Here we compare 8 crystals of space group P31m. For each one the table gives the band gap, density and lattice parameter a. The values come from r2SCAN+D3(BJ) calculations in the unnamed plane-wave code. These results say nothing about whether each crystal can be made. Some of the crystals exist only on paper.

<table>
<tr><th>crystal</th><th>band gap (eV)</th><th>density (g/cm³)</th><th>a (Å)</th></tr>
<tr><td>B6SbP5</td><td>1.183</td><td>3.805</td><td>5.642</td></tr>
<tr><td>Ga6AsN5</td><td>1.498</td><td>6.123</td><td>5.726</td></tr>
<tr><td>B6Sb5P</td><td>0.936</td><td>5.877</td><td>6.223</td></tr>
<tr><td>Pt6Te6SeS5</td><td>0.000</td><td>9.485</td><td>6.635</td></tr>
<tr><td>Pt6Te6Se5S</td><td>0.000</td><td>9.800</td><td>6.736</td></tr>
<tr><td>Zn6As3BrCl2</td><td>0.000</td><td>4.440</td><td>7.061</td></tr>
<tr><td>In6SbAs2P3</td><td>0.338</td><td>5.265</td><td>7.389</td></tr>
<tr><td>Zn6Sb3BrCl2</td><td>0.000</td><td>4.602</td><td>7.553</td></tr>
</table>

At the top of the density scale stands Pt6Te6Se5S, with 9.800 g/cm³. At the bottom stands B6SbP5, with 3.805 g/cm³. In this table the band gap and the density show no clear relation.